Below are 17 crystals with the rock-salt structure. The columns give their density and volume per atom. These values come from PET-OMAD-S calculations in UPET 0.3.1. Mean atomic mass is taken from the formula. It is not part of the computed results.

<table>
<tr><th>crystal</th><th>density (g/cm³)</th><th>volume per atom (Å³)</th><th>mean atomic mass (u)</th></tr>
<tr><td>LaBi</td><td>8.1</td><td>35.80</td><td>173.9</td></tr>
<tr><td>BiTe</td><td>8.6</td><td>32.58</td><td>168.3</td></tr>
<tr><td>SbTe</td><td>6.9</td><td>30.10</td><td>124.7</td></tr>
<tr><td>ScBi</td><td>8.1</td><td>26.15</td><td>127.0</td></tr>
<tr><td>GaSb</td><td>6.9</td><td>23.13</td><td>95.7</td></tr>
<tr><td>CdSe</td><td>7.1</td><td>22.31</td><td>95.7</td></tr>
<tr><td>CdS</td><td>6.1</td><td>19.73</td><td>72.2</td></tr>
<tr><td>ZrAs</td><td>7.0</td><td>19.73</td><td>83.1</td></tr>
<tr><td>HfGe</td><td>10.8</td><td>19.29</td><td>125.6</td></tr>
<tr><td>InC</td><td>7.7</td><td>13.60</td><td>63.4</td></tr>
<tr><td>CdO</td><td>8.2</td><td>12.96</td><td>64.2</td></tr>
<tr><td>BAs</td><td>6.0</td><td>11.95</td><td>42.9</td></tr>
<tr><td>MoN</td><td>9.2</td><td>9.89</td><td>55.0</td></tr>
<tr><td>VB</td><td>5.3</td><td>9.60</td><td>30.9</td></tr>
<tr><td>VO</td><td>6.3</td><td>8.76</td><td>33.5</td></tr>
<tr><td>NiO</td><td>7.2</td><td>8.61</td><td>37.3</td></tr>
<tr><td>BN</td><td>3.9</td><td>5.28</td><td>12.4</td></tr>
</table>

Crystals with a larger volume per atom mostly have a higher mean atomic mass as well. This is a tendency, not a strict rule. An exception: GaSb has a volume per atom of 23.13 Å³, above the 19.29 Å³ of HfGe. Its mean atomic mass, 95.7 u, is lower than the 125.6 u of HfGe. VB and NiO are also an exception. VB has the larger volume per atom, with 9.60 Å³ against 8.61 Å³. Yet its mean atomic mass is lower, with 30.9 u against 37.3 u. The mean volume per atom is 31.51 Å³ for the 3 crystals that contain bismuth. It is 15.35 Å³ for the others.